This table gives minimum optical phonon frequency and volume per atom for 15 crystals of four elements. None of these values are measured. They come from PET-OMAD-S calculations carried out in UPET.

<table>
<tr><th>crystal</th><th>structure</th><th>min. optical phonon at Γ (cm⁻¹)</th><th>volume per atom (Å³)</th></tr>
<tr><td>Al2B3SbN4</td><td>Cm</td><td>-27</td><td>10.27</td></tr>
<tr><td>Cd4SbBr2N</td><td>I-4m2</td><td>-189</td><td>23.25</td></tr>
<tr><td>Sn4Te2SeS5</td><td>Cm</td><td>50</td><td>25.52</td></tr>
<tr><td>Sc8AlInN10</td><td>R-3m</td><td>60</td><td>11.00</td></tr>
<tr><td>TiTaWC</td><td>P-6m2</td><td>-42</td><td>13.85</td></tr>
<tr><td>Cd4TeSeS2</td><td>Cmmm</td><td>-26</td><td>22.29</td></tr>
<tr><td>BeCdTeSe</td><td>P3m1</td><td>46</td><td>24.94</td></tr>
<tr><td>TaGeP2Cl</td><td>Ima2</td><td>-150</td><td>21.01</td></tr>
<tr><td>ZrCu2WO6</td><td>R-3</td><td>76</td><td>11.11</td></tr>
<tr><td>ZnPb2SeS2</td><td>P3m1</td><td>40</td><td>22.90</td></tr>
<tr><td>CsSn2PCl6</td><td>P4/mmm</td><td>-41</td><td>30.39</td></tr>
<tr><td>Ga2InBiSb2</td><td>P3m1</td><td>30</td><td>31.57</td></tr>
<tr><td>Al3In2As4N</td><td>R3m</td><td>-40</td><td>22.17</td></tr>
<tr><td>Ga3In2BN6</td><td>P3m1</td><td>-74</td><td>11.82</td></tr>
<tr><td>YSc2BN4</td><td>I4/mmm</td><td>-503</td><td>11.27</td></tr>
</table>

The minimum optical phonon frequency is highest for ZrCu2WO6 (76 cm⁻¹) and lowest for YSc2BN4 (-503 cm⁻¹). Sorting the table by minimum optical phonon frequency does not bring the volume per atom into any recognizable order. A word on the phonon frequencies listed here: by convention a negative value stands for an imaginary frequency, and any such value shows that the structure is unstable in this form.